This entry covers 6 crystals that contain bromine. Their minimum optical phonon frequency, formation energy, maximum zone-centre phonon frequency without LO shift and volume per atom were calculated with vdW-DF-C09, using SIESTA 5.4.2.

| crystal | structure | min. optical phonon at Γ (cm⁻¹) | formation energy (eV/atom) | max. phonon at Γ, no LO shift (cm⁻¹) | volume per atom (Å³) |
|---|---|---|---|---|---|
| Cs2BrF | P4/mbm | 15.6 | -2.58 | 227.8 | 32.340 |
| LiLaBr4 | R-3m | -50.5 | -1.93 | 275.1 | 26.987 |
| SrHgBr3 | R3c | -104.1 | -1.65 | 139.5 | 33.875 |
| LiBiBr4 | R-3m | 20.8 | -1.11 | 232.2 | 27.385 |
| LiSbBr4 | R-3m | 14.7 | -1.03 | 257.7 | 26.500 |
| LiAsBr4 | R-3m | -54.1 | -0.95 | 271.9 | 24.218 |

Sorting by formation energy roughly sorts by volume per atom in the opposite direction. The match is not exact. SrHgBr3 and Cs2BrF do not fit the tendency. The formation energy is -1.65 eV/atom for SrHgBr3 and -2.58 eV/atom for Cs2BrF. The volume per atom is 33.875 Å³ for SrHgBr3 and 32.340 Å³ for Cs2BrF, so the volume per atom of SrHgBr3 is larger. The formation energy ranges from -2.58 eV/atom for Cs2BrF to -0.95 eV/atom for LiAsBr4.

Any phonon frequency below zero in the table is an imaginary frequency. Such a frequency shows that the structure is not stable as given.